**Calculated formation energy, lattice parameter c and longitudinal speed of sound for crystals of space group R3c**

Listed below are 6 crystals of space group R3c together with their formation energy, lattice parameter c and longitudinal speed of sound, each obtained from a MACE-MPA-0+D3(BJ) calculation in MACE.

```
crystal,formation energy (eV/atom),c (Å),longitudinal speed of sound (km/s)
GdGaO3,-2.885,13.0103,4.941
HfZnO3,-2.843,14.2888,5.285
LiTaO3,-2.926,13.8403,5.782
LiNbO3,-2.676,14.0512,6.158
GaInO3,-1.922,13.9065,6.270
ZrZnO3,-2.698,14.4194,6.598
```

On balance, a higher longitudinal speed of sound goes with a higher formation energy in this set. One departure from the trend involves LiTaO3 and GdGaO3. The longitudinal speed of sound is 5.782 km/s for LiTaO3 and 4.941 km/s for GdGaO3, whereas the formation energy is -2.926 eV/atom and -2.885 eV/atom respectively, so the formation energy of LiTaO3 is lower despite its higher longitudinal speed of sound. In terms of formation energy, GaInO3 (-1.922 eV/atom) and LiTaO3 (-2.926 eV/atom) mark the two ends of the range.